Crystals of three elements: maximum zone-centre phonon frequency without LO shift and electronic permittivity

Listed below are maximum zone-centre phonon frequency without LO shift and electronic permittivity of 12 crystals of three elements. Every value was calculated with PBEsol using VASP.

| crystal | max. phonon at Γ, no LO shift (cm⁻¹) | electronic relative permittivity |
|---|---|---|
| Si2SnO6 (C222) | 1165.33 | 2.563 |
| NaTlCl2 (P4/mmm) | 185.66 | 4.209 |
| Cs3BrCl2 (P-3m1) | 134.66 | 2.558 |
| LaAlO3 (P2_1/m) | 719.59 | 3.741 |
| Na2ZnSe2 (Ibam) | 234.26 | 5.183 |
| Ca4PdO6 (R-3c) | 589.58 | 5.117 |
| CsAgF2 (P4/mmm) | 288.96 | 3.212 |
| ZnBeTe2 (P3m1) | 462.08 | 8.068 |
| ZnCdF4 (Cmmm) | 486.12 | 2.618 |
| KMgF3 (cubic perovskite) | 468.63 | 2.097 |
| Cs2ZrI6 (Fm-3m) | 179.93 | 4.773 |
| NbPO5 (P4/nmm) | 1146.48 | 4.189 |

Comparing the maximum zone-centre phonon frequency without LO shift with the electronic permittivity row by row gives no clear pattern. For ZnBeTe2 and KMgF3, similar values of maximum zone-centre phonon frequency without LO shift, 462.08 cm⁻¹ and 468.63 cm⁻¹, come with distinct values of electronic permittivity, 8.068 and 2.097. A mean maximum zone-centre phonon frequency without LO shift of 905.25 cm⁻¹ belongs to the 4 crystals that contain oxygen. For the remaining crystals it is 305.04 cm⁻¹.